Computed longitudinal speeds of sound for a set of crystals that contain vanadium

For 9 crystals that contain vanadium, the longitudinal speeds of sound were calculated with MACE-MPA-0, using MACE. The results are given in the table below. No calculation was needed for the mean atomic mass, since it follows from the formula.

```
crystal             mean atomic mass (u)  longitudinal speed of sound (km/s)
V4ZnC3 (P6_3/mmc)                     38                                 8.2
VCo2NiSi2 (P2_1/m)                    47                                 6.5
V6Mo (R-3)                            57                                 5.9
Ti3VO6 (R3)                           29                                 7.9
ZrVSi4 (P2)                           42                                 7.9
VMoN2 (Pmm2)                          44                                 8.3
VCrB4 (Immm)                          24                                10.3
Ti5V3Cr16 (P-43m)                     51                                 6.4
Ti2VW3N6 (Imm2)                       65                                 7.1
```

The longitudinal speed of sound ranges from 5.9 km/s for V6Mo to 10.3 km/s for VCrB4. In most cases, a higher mean atomic mass goes together with a lower longitudinal speed of sound. Comparing VMoN2 with Ti3VO6 shows an exception. The mean atomic mass of VMoN2 is higher (44 u against 29 u), while its longitudinal speed of sound is higher (8.3 km/s against 7.9 km/s).